For 13 crystals of space group P6/mmm, I calculated the volume per atom and density with LDA as implemented in SIESTA 5.4.2. The results are collected in the following table. The mean atomic mass follows from the formula alone and is not a result of the calculations. Volumes obtained with LDA are usually slightly smaller than measured ones, so the densities here are likely slightly too high.

| crystal | mean atomic mass (u) | volume per atom (Å³) | density (g/cm³) |
|---|---|---|---|
| YRh5 | 100.6 | 16.05 | 10.405 |
| YCu5 | 67.8 | 13.69 | 8.223 |
| RbAu5 | 178.4 | 21.01 | 14.100 |
| NaAu5 | 168.0 | 19.69 | 14.162 |
| SrHfCu10 | 75.1 | 13.51 | 9.233 |
| KAu5 | 170.7 | 20.54 | 13.794 |
| Sn | 118.7 | 26.60 | 7.410 |
| CaPt5 | 169.2 | 17.51 | 16.050 |
| YAl3Ni2 | 47.9 | 14.95 | 5.316 |
| SrGa2Pt3 | 135.4 | 17.73 | 12.682 |
| Li3As | 23.9 | 20.69 | 1.921 |
| NbSi2 | 49.7 | 14.24 | 5.793 |
| In | 114.8 | 25.50 | 7.476 |

CaPt5 has the highest density in the table, at 16.050 g/cm³, while the lowest density, 1.921 g/cm³, belongs to Li3As. Crystals with a higher mean atomic mass tend to have a higher density as well, although the trend is not without exceptions. The tendency does not hold for Sn and SrHfCu10. The mean atomic mass of Sn is higher (118.7 u, against 75.1 u for SrHfCu10). Its density is lower (7.410 g/cm³, against 9.233 g/cm³). I attribute the lower density of Sn to the space its atoms occupy. Its volume per atom is 26.60 Å³, while that of SrHfCu10 is 13.51 Å³, and this difference more than offsets the higher mean atomic mass of Sn. I find a mean density of 14.019 g/cm³ for the 3 crystals that contain gold, and 8.451 g/cm³ for the rest. The density shows no steady trend as one element is replaced by the next member of its group (NaAu5 14.162 g/cm³, KAu5 13.794 g/cm³, RbAu5 14.100 g/cm³).